**Crystals of space group P4/mmm that contain gold: elastic constant C12, elastic constant C44 and formation energy**

The table lists the elastic constant C12, elastic constant C44 and formation energy of 9 crystals of space group P4/mmm that contain gold, calculated with MACE-MPA-0 in MACE.

\begin{tabular}{lrrr}
\hline
crystal & C12 (GPa) & C44 (GPa) & formation energy (eV/atom) \\
\hline
Mn4Zn3Au & 106.0 & 90 & 0.0303 \\
Co2AuSn & 86.0 & 84 & 0.1504 \\
FeAuPd6 & 140.8 & 82 & -0.0823 \\
KNaAu2 & 16.8 & 14 & -0.2771 \\
GaAu5P & 82.8 & 8 & 0.0525 \\
Cs2GaAuI6 & 12.6 & 7 & -0.9226 \\
Cs2InAuI6 & 13.7 & 6 & -0.9621 \\
Cs2AlAuI6 & 15.3 & 6 & -0.9858 \\
Cs2AuBiI6 & 10.6 & 5 & -0.9361 \\
\hline
\end{tabular}

Compared pair by pair, the crystal whose elastic constant C44 is higher usually has the higher formation energy too. The tendency does not hold for FeAuPd6 and GaAu5P. Although FeAuPd6 has a higher elastic constant C44 (82 GPa against 8 GPa), its formation energy of -0.0823 eV/atom is lower than the 0.0525 eV/atom of GaAu5P.